Results for crystals of three elements: band gap and effective electron mass

We calculate the band gap and effective electron mass of 16 crystals of three elements with PBEsol+SOC, using GPAW 26.7.0, and collect the results in the table below. A relaxation with r2SCAN precedes these calculations and fixes the structures.

```
crystal                    band gap (eV)  electron mass (mₑ)
NaAlS2 (I-42d)                       3.5                0.28
CsCaH3 (cubic perovskite)            2.9                0.45
SrCa2S3 (P-3m1)                      2.3                0.42
Cs2TeBr6 (Fm-3m)                     1.9                0.47
SrCa2Se3 (P-3m1)                     1.9                0.39
CsBaH3 (cubic perovskite)            1.9                0.48
Rb2TeBr6 (Fm-3m)                     1.8                0.42
Na2TeBr6 (Fm-3m)                     1.7                0.36
Cs3NaH4 (Pmmm)                       1.5                0.47
SrCa2Te3 (P-3m1)                     1.2                0.35
Ga2AsP (R3m)                         0.9                0.08
HfSi2C3 (P6_3mc)                     0.9                0.85
YGaN2 (P3m1)                         0.9                0.14
TaIrGe (half-Heusler)                0.8                0.25
Ga4As3P (Amm2)                       0.6                0.05
TiSn3S8 (R-3m)                       0.5                0.63
```

The effective electron mass is largest for HfSi2C3, at 0.85 mₑ, and smallest for Ga4As3P, at 0.05 mₑ. Comparing the effective electron mass with the band gap, we see no consistent pattern. Going down the group in the series SrCa2S3 0.42 mₑ, SrCa2Se3 0.39 mₑ, SrCa2Te3 0.35 mₑ, we see the effective electron mass decrease step by step.